Results for crystals of space group R3 that contain germanium: band gap, volume per atom and density

The table lists the band gap, volume per atom and density of 8 crystals of space group R3 that contain germanium, calculated with AM05 in SIESTA 5.4.2. Unlike the other columns, the mean atomic mass comes directly from the formula, not from the calculations.

```
crystal,band gap (eV),volume per atom (Å³),mean atomic mass (u),density (g/cm³)
Mg2SiGeO6,3.174,9.37,25,4.346
Mg2ZrGeO6,3.977,10.75,31,4.764
Mg2GeSnO6,2.209,10.67,34,5.229
Mg2HfGeO6,3.912,10.68,40,6.151
Zn2GeSnO6,1.186,10.61,42,6.541
TiNi8Si6Ge,0.000,11.57,47,6.804
Ni4Si3Ge,0.000,11.49,49,7.073
Cd2GeSnO6,0.556,11.66,51,7.293
```

In this table, density and volume per atom tend to rise together. The tendency does not hold for Zn2GeSnO6 and Mg2ZrGeO6. With 6.541 g/cm³ against 4.764 g/cm³, Zn2GeSnO6 leads in density, while its volume per atom of 10.61 Å³ is smaller than the 10.75 Å³ of Mg2ZrGeO6. To obtain density in g/cm³, divide the mean atomic mass in u by the volume per atom in Å³ and multiply by 1.6605.